**Calculated surface energy and work function of films that contain silicon**

Table contents: surface energy and work function of 19 films that contain silicon, from PBE calculations performed with CP2K 2026.2.

| crystal | crystal structure | film | surface energy (J/m²) | work function (eV) |
|---|---|---|---|---|
| NiPtSiGe(110) | P4mm | 7.0 Å | 0.750 | 4.74 |
| CaSi2(11-20) | CdI2 type | 7.8 Å | 0.814 | 4.13 |
| CaSiGe(11-20) | R3m | 5.9 Å | 0.871 | 3.66 |
| Ti2SiGe(110) | P2/m | 9.1 Å | 1.209 | 4.48 |
| PdPtSiGe(100) | Pmn2_1 | 7.2 Å | 1.275 | 4.55 |
| Si5Ge2C(100) | I-4 | 7.9 Å | 1.351 | 4.65 |
| PdPtSi2(100) | Pmn2_1 | 5.3 Å | 1.429 | 4.66 |
| NiPtSi(110) | half-Heusler | 9.8 Å | 1.497 | 5.09 |
| Ru2SiGe(100) | P2_1 | 4.8 Å | 1.673 | 4.64 |
| ScVSi2(100) | Pmn2_1 | 3.6 Å | 1.697 | 4.20 |
| CoPdSi2(010) | P2_1/m | 9.9 Å | 1.733 | 4.56 |
| ZrPtSi2(010) | Pmn2_1 | 11.6 Å | 1.764 | 3.64 |
| NbSiAs(100) | P4/nmm | 8.8 Å | 1.854 | 4.60 |
| TaSiAs(100) | P4/nmm | 7.0 Å | 1.927 | 4.54 |
| TiMoSi2(100) | Pmn2_1 | 7.9 Å | 1.933 | 4.37 |
| ZrWSi2(010) | Pmc2_1 | 15.0 Å | 1.969 | 3.50 |
| VSi(010) | Amm2 | 7.5 Å | 2.083 | 4.09 |
| VCoSi(010) | Pnma | 8.8 Å | 3.049 | 4.73 |
| CoMoSi(100) | Pnma | 9.1 Å | 3.086 | 4.84 |

- CoMoSi(100) has the highest surface energy in the table (3.086 J/m²), and NiPtSiGe(110) has the lowest surface energy (0.750 J/m²).
- No correlation between work function and surface energy can be identified from these values.
- CaSi2(11-20) and VSi(010) have nearly equal work function (4.13 eV and 4.09 eV) but clearly different surface energy (0.814 J/m² and 2.083 J/m²).
- Crystals that contain cobalt (3 in total) show a mean surface energy of 2.623 J/m², compared with 1.506 J/m² for the others.